Values of defect formation energy and density of states near the Fermi level across platinum vacancies

Calculations with PBE in VASP 6.6.1 give the defect formation energy and density of states near the Fermi level of 15 platinum vacancies, collected in the table.

| crystal | crystal structure | defect | defect formation energy (eV) | DOS within 0.4 eV of the Fermi level (states/eV per atom) |
|---|---|---|---|---|
| Pt4Ru | I4/mmm | Pt vacancy (next to 8 Pt and 4 Ru), cell of 24 atoms | 1.51 | 1.27 |
| PtTe | R-3m | Pt vacancy, cell of 27 atoms | 1.13 | 0.50 |
| Al5NiPt2Ru2 | P4mm | Pt vacancy (next to 8 Al, 5 Pt and 1 Ru), cell of 39 atoms | 1.71 | 0.44 |
| PdPt3Si2 | C222 | Pt vacancy (site 2 of 3), cell of 23 atoms | 1.71 | 0.35 |
| Al2Pt | antifluorite | Pt vacancy, cell of 47 atoms | 3.60 | 0.38 |
| PtSb | NiAs type | Pt vacancy, cell of 31 atoms | −0.18 | 0.49 |
| Pt2Si3 | P6_3/mmc | Pt vacancy, cell of 29 atoms | 2.37 | 0.26 |
| FeHgPt2 | P4/mmm | Pt vacancy, cell of 31 atoms | 1.34 | 0.65 |
| FePt3 | P4/mmm | Pt vacancy (site 2 of 2), cell of 31 atoms | 1.59 | 1.00 |
| Sc2Pt3Si2 | Pbam | Pt vacancy (4-fold site), cell of 27 atoms | 2.78 | 0.34 |
| FePt | R-3m | Pt vacancy, cell of 31 atoms | 1.77 | 0.99 |
| Al3Pt2 | P-3m1 | Pt vacancy, cell of 29 atoms | 0.61 | 0.23 |
| Pt2Ru | Immm | Pt vacancy, cell of 26 atoms | 1.41 | 1.40 |
| TiPt8 | I4/mmm | Pt vacancy (next to 11 Pt and 1 Ti), cell of 26 atoms | 1.41 | 0.87 |
| BaSrPt2Sb6 | Amm2 | Pt vacancy (site 2 of 2), cell of 29 atoms | 0.90 | 0.44 |

The data give no clear link between the defect formation energy and the density of states near the Fermi level. Among these crystals, the density of states near the Fermi level of the Pt vacancy in Pt2Ru is highest, at 1.40 states/eV per atom. That of the Pt vacancy in Al3Pt2 is lowest, at 0.23 states/eV per atom.